# Density and volume per atom of crystals of two elements

Here are 6 crystals of two elements. For each I give the density and volume per atom as I calculated them at the OLYP level with ABACUS 3.10.1.

| crystal | density (g/cm³) | volume per atom (Å³) |
|---|---|---|
| CdTe (zinc blende) | 5.2 | 38.1 |
| PbTe (rock salt) | 7.5 | 36.9 |
| InAs (zinc blende) | 5.2 | 30.5 |
| InP (zinc blende) | 4.5 | 26.9 |
| GaP (zinc blende) | 3.9 | 21.2 |
| BN (zinc blende) | 3.6 | 5.8 |

There is a loose tendency for crystals with a larger volume per atom to have a higher density too. CdTe and PbTe don't fit the trend. Although CdTe has the larger volume per atom (38.1 Å³ versus 36.9 Å³), its density is lower: 5.2 g/cm³ against 7.5 g/cm³. For reference, density equals the mean atomic mass (in u) divided by the volume per atom (in Å³), multiplied by 1.6605 for g/cm³. The volume per atom ranges from 5.8 Å³ for BN up to 38.1 Å³ for CdTe.